Band gaps of crystals that contain silicon

The table below lists the band gaps of 15 crystals that contain silicon, calculated with PW91 in GPAW 26.7.0. Prior to these calculations, the geometries were relaxed using another method, LDA. The column with the mean atomic mass is derived from the formula, not from the calculated results.

| crystal | structure | mean atomic mass (u) | band gap (eV) |
|---|---|---|---|
| Si3Pb3C2 | P3m1 | 91.2 | 0.000 |
| WMoSi4 | P4/mmm | 65.4 | 0.000 |
| HfSiC2 | Cm | 57.6 | 0.000 |
| SiPbO4 | Pmn2_1 | 49.9 | 0.534 |
| Si2GeSnC2 | P3m1 | 45.3 | 0.000 |
| SiTe2O6 | P2_1/c | 42.1 | 3.526 |
| ZrTiSi4 | Amm2 | 41.9 | 0.000 |
| MnSi | P2_13 | 41.5 | 0.000 |
| Si3Ge3C2 | P3m1 | 40.8 | 0.000 |
| ZnSiN2 | R3m | 30.4 | 0.870 |
| Sc2ZnSiO6 | I4/m | 27.9 | 2.056 |
| SiGeO4 | P-42_1m | 27.5 | 3.291 |
| Ca2MgCdSi4O12 | C2 | 26.1 | 4.453 |
| CaMgSi2O6 | C2/c | 21.7 | 5.534 |
| SiO2 | P3_221 | 20.0 | 6.207 |

Band gap and mean atomic mass run roughly against each other: the crystals with a larger band gap mostly have a lower mean atomic mass. Exceptions exist, such as SiPbO4 compared with MnSi. The band gap of SiPbO4 (0.534 eV) is larger than that of MnSi (0.000 eV), but its mean atomic mass (49.9 u) is higher than 41.5 u. Averaged over the 7 crystals that contain oxygen, the band gap comes to 3.657 eV, while the other crystals give a mean of 0.109 eV.

With PW91, calculated band gaps tend to come out smaller than the measured values. Whether each of these crystals can be made is not settled by calculations like these, and some exist only on paper.